Results for crystals of space group P3m1: density and volume per atom

The following values are calculated, not measured: density and volume per atom for 10 crystals of space group P3m1, obtained with r2SCAN+SOC in the unnamed code.

```
crystal	density (g/cm³)	volume per atom (Å³)
GaAlN2	4.752	10.9
InAu2PdSb	11.353	21.6
Nb2V2CN3	7.178	9.9
Si2Ge5Sn	4.760	23.5
ZrHfTaN3	11.964	11.4
Al3Ga2InSb6	4.890	30.2
ZrHfNbN3	9.781	11.4
Si11C	2.393	18.6
InAu2SnSb	10.246	24.3
ZrHf2WN4	12.653	11.3
```

In this set of crystals, the density and the volume per atom do not appear to be related in any clear way. The density of a crystal is its mean atomic mass over its volume per atom. If these are expressed in u and Å³, the quotient times 1.6605 yields g/cm³. For GaAlN2 the density is 4.752 g/cm³, and for Si2Ge5Sn it is 4.760 g/cm³, so the two are close. Their volumes per atom, however, are 10.9 Å³ and 23.5 Å³.